### Table of volume per atom and density: crystals of space group R3 that contain carbon

The following table holds 6 crystals of space group R3 that contain carbon together with their volume per atom and density, all calculated by me with r2SCAN in GPAW.

```
crystal   volume per atom (Å³)  density (g/cm³)
NbV3W2C3                  11.9            10.06
Nb2V3WC3                  12.2             8.44
Ru4Si3C                   12.6             8.25
Zr6CN3                    14.7             6.81
Si6GeC                    16.1             3.25
Si7C                      15.9             2.71
```

Among these crystals, the volume per atom of Si6GeC is largest, at 16.1 Å³, while that of NbV3W2C3 is smallest, at 11.9 Å³. The volume per atom and the density tend to move in opposite directions: where the volume per atom is larger, the density is mostly lower. Not every pair follows this. For Si6GeC the volume per atom is 16.1 Å³ and for Si7C it is 15.9 Å³, so Si6GeC has the larger volume per atom, yet the density of Si6GeC, 3.25 g/cm³, is higher than that of Si7C, 2.71 g/cm³. Density is mean atomic mass over volume per atom. The volume per atom is larger for Si6GeC, but its mean atomic mass of 31.64 u exceeds the 26.08 u of Si7C by enough to make Si6GeC denser. Of the crystals in the table, 3 contain silicon. Their mean volume per atom is 14.9 Å³, against 12.9 Å³ for the remaining ones.